The table lists 6 point defects in crystals that contain titanium with their maximum atomic spin moment, distance to the site's neighbours, density of states near the Fermi level and change in volume per atom. Every value comes from my r2SCAN calculations in the unnamed code.

```
crystal     crystal structure                      defect  max. spin moment of an atom (μB)  mean distance to neighbours (Å)  DOS within 0.4 eV of the Fermi level (states/eV per atom)  change in volume (%)
TiNbCN                  P-6m2                    11.1% Mn                               3.6                           2.1487                                                       0.43                   0.2
TiAlCu2               Heusler                     12.5% V                               2.1                           2.6032                                                       0.43                  -0.3
Ti                        hcp  Cr-doped, cell of 36 atoms                               3.4                           2.8904                                                       1.15                  -0.3
Ti3NbAl2N2               P3m1  Mn-doped, cell of 32 atoms                               3.5                           2.1318                                                       0.42                  -0.3
TiPt3              Cu3Au type  Fe-doped, cell of 32 atoms                               2.7                           2.7298                                                       0.55                  -0.6
TiAu2                  I4/mmm  Pd-doped, cell of 27 atoms                               0.5                           2.8010                                                       0.52                  -0.7
```

I see a general trend: a larger distance to the site's neighbours usually comes with a higher density of states near the Fermi level. Compare Pd-doped TiAu2 with Fe-doped TiPt3. The distance to the site's neighbours of Pd-doped TiAu2 is 2.8010 Å, that of Fe-doped TiPt3 2.7298 Å, but the density of states near the Fermi level of Pd-doped TiAu2, 0.52 states/eV per atom, is lower than that of Fe-doped TiPt3, 0.55 states/eV per atom.